This table gives the layer spacing and minimum direct gap of 14 sheets that contain tellurium. The values come from LDA calculations run in GPAW 26.7.0.

\begin{tabular}{lrrr}
\hline
crystal & form & layer spacing (Å) & minimum direct gap (eV) \\
\hline
WTeSe & 2 layers & 6.42 & 1.5 \\
MoTeSe & 2 layers & 6.38 & 1.4 \\
MoTe2 & turned 180°, Te over Te & 7.72 & 1.2 \\
GaTe & 3 layers & 8.18 & 1.0 \\
GaInTe2 & parallel, Te over a hollow & 8.40 & 1.0 \\
GaInTeSe & 3 layers & 8.16 & 0.9 \\
BiAsTeSe2 & turned 180°, Te over Se & 10.35 & 0.7 \\
WTeS & parallel, S over W & 6.41 & 0.7 \\
Bi2TeSe2 & 3 layers & 9.48 & 0.5 \\
Bi2Te3 & 2 layers & 9.98 & 0.5 \\
Bi2Te2Se & parallel, Te over Se & 9.80 & 0.5 \\
BiSbTe3 & 2 layers & 9.94 & 0.4 \\
BiSbTe2S & 2 layers & 9.55 & 0.4 \\
Sb2TeSe2 & turned 180°, Se over Se & 9.62 & 0.4 \\
\hline
\end{tabular}

Crystals with a larger layer spacing mostly have a smaller minimum direct gap. This is a tendency, and exceptions occur. Against the trend, the minimum direct gap of BiAsTeSe2 is larger than that of BiSbTe2S, at 0.7 eV against 0.4 eV. This holds although the layer spacing of BiAsTeSe2 is larger, at 10.35 Å against 9.55 Å. The largest layer spacing in the table belongs to BiAsTeSe2, at 10.35 Å. The smallest belongs to MoTeSe, at 6.38 Å.